### Crystals of space group C2/m, with calculated net spin moment per atom, density, mean nearest-neighbour distance and band gap

For 13 crystals of space group C2/m, the net spin moment per atom, density, mean nearest-neighbour distance and band gap were calculated with rVV10 in VASP 6.6.1 and collected in the table below.

```
crystal  net moment per atom (μB)  density (g/cm³)  mean nearest-neighbour distance (Å)  band gap (eV)
NiH2O2                      0.000            3.918                               1.2011           1.09
CoH2O2                      0.000            3.805                               1.2030           0.34
MnH2O2                      0.000            3.299                               1.2247           0.71
NiPS4                       0.143            3.103                               2.1068           0.00
MnPS4                       0.666            2.845                               2.1167           0.00
CrPS4                       0.500            2.858                               2.1276           0.61
NiPS3                       0.000            3.272                               2.1410           0.59
VSnS4                       0.122            3.947                               2.4428           0.00
CoCl2                       0.000            3.471                               2.4473           0.40
HfVS4                       0.167            4.863                               2.4485           0.00
VCl2                        0.000            3.216                               2.4840           1.38
CrBr2                       1.333            4.308                               2.5587           0.28
MnI2                        0.000            5.065                               2.9144           1.20
```

The crystals with the larger band gap generally had the smaller net spin moment per atom. Compared with CoH2O2, CrPS4 had a larger band gap, 0.61 eV against 0.34 eV, but a larger net spin moment per atom, 0.500 μB against 0.000 μB, contrary to the tendency. CrBr2 and NiPS4 likewise did not follow the tendency: with 0.28 eV against 0.00 eV, CrBr2 had the larger band gap, while its net spin moment per atom was larger, at 1.333 μB against 0.143 μB for NiPS4.